Below are band gap and volume per atom of 9 crystals of space group Cmc2_1 that contain silicon, all computed with r2SCAN using VASP.

```json
[
  {"crystal": "ZrHf3Si4", "band gap (eV)": 0.00, "volume per atom (Å³)": 17.1},
  {"crystal": "ZrTi3Si4", "band gap (eV)": 0.00, "volume per atom (Å³)": 15.6},
  {"crystal": "Zr2NiPtSi4", "band gap (eV)": 0.00, "volume per atom (Å³)": 15.9},
  {"crystal": "Pd3PtSi2Ge2", "band gap (eV)": 0.00, "volume per atom (Å³)": 15.5},
  {"crystal": "Pt4Si3Ge", "band gap (eV)": 0.00, "volume per atom (Å³)": 15.4},
  {"crystal": "HfSi2C3", "band gap (eV)": 0.55, "volume per atom (Å³)": 11.8},
  {"crystal": "AuSi2N3", "band gap (eV)": 2.05, "volume per atom (Å³)": 11.1},
  {"crystal": "CuSi2N3", "band gap (eV)": 3.02, "volume per atom (Å³)": 10.5},
  {"crystal": "LiSi2N3", "band gap (eV)": 5.74, "volume per atom (Å³)": 9.7}
]
```

A larger volume per atom mostly goes with a smaller band gap.